**Results for crystals of space group R-3m: elastic constant C44, shear modulus and elastic constant C11**

For this sheet I ran MACE-MPA-0 calculations in MACE on 14 crystals of space group R-3m. The table gives the resulting elastic constant C44, shear modulus and elastic constant C11.

```
crystal     C44 (GPa)  shear modulus (GPa)  C11 (GPa)
Al4Cu            31.6                   28        120
Hf5B4C          141.6                   98        306
CoCuS2           22.5                   34        102
Co2Ni3Si10       53.3                   60        272
FeCo2Ni4         81.2                   92        345
CaAg4Sb2         11.2                   11         90
TaNbCo4          71.6                   76        344
NiAgPt2          45.7                   62        314
Zr5C2N3         180.7                  168        479
ThB2C            62.5                   90        373
Al6P2C3          36.7                   45        171
Mg6ZnSe7         36.0                   38        115
Li4HgP2           9.3                   19         77
MgMn2GaNi4       41.9                   43        254
```

Crystals with a higher elastic constant C44 mostly have a higher shear modulus as well. The tendency does not hold for Al4Cu and CoCuS2: although the elastic constant C44 of Al4Cu (31.6 GPa) is higher than that of CoCuS2 (22.5 GPa), the shear modulus of Al4Cu (28 GPa) is lower than that of CoCuS2 (34 GPa). Among these crystals, the shear modulus of Zr5C2N3 is highest, at 168 GPa, while that of CaAg4Sb2 is lowest, at 11 GPa.